### Crystals of two elements: volume per atom and Young's modulus

The table below lists the volume per atom and Young's modulus of 11 crystals of two elements. All values were calculated with PBE in CP2K. It is usual for PBE to give slightly larger volumes than measurement, so the calculated densities are slightly low.

```
crystal,structure,volume per atom (Å³),Young's modulus (GPa)
MnF2,rutile,13.51,75
TaN,rock salt,10.60,330
CaB6,Pm-3m,10.24,214
ZnPb,CsCl type,25.04,7
CdO,zinc blende,17.19,50
ZrHf,WC type,23.08,120
PtP2,Pa-3,15.89,297
SrSi2,I4_1/amd,22.90,92
Mg7Nb,Fm-3m,21.75,71
Al2O3,R-3,9.20,312
CdO,P4_2/mnm,18.00,47
```

Of all crystals in the table, TaN has the highest Young's modulus, at 330 GPa, and ZnPb the lowest, at 7 GPa. As a rule, where the volume per atom is larger, the Young's modulus is lower. The tendency does not hold for ZrHf compared with CdO (zinc blende). With 23.08 Å³ its volume per atom is larger than the 17.19 Å³ of CdO (zinc blende), while its Young's modulus of 120 GPa is higher than 50 GPa.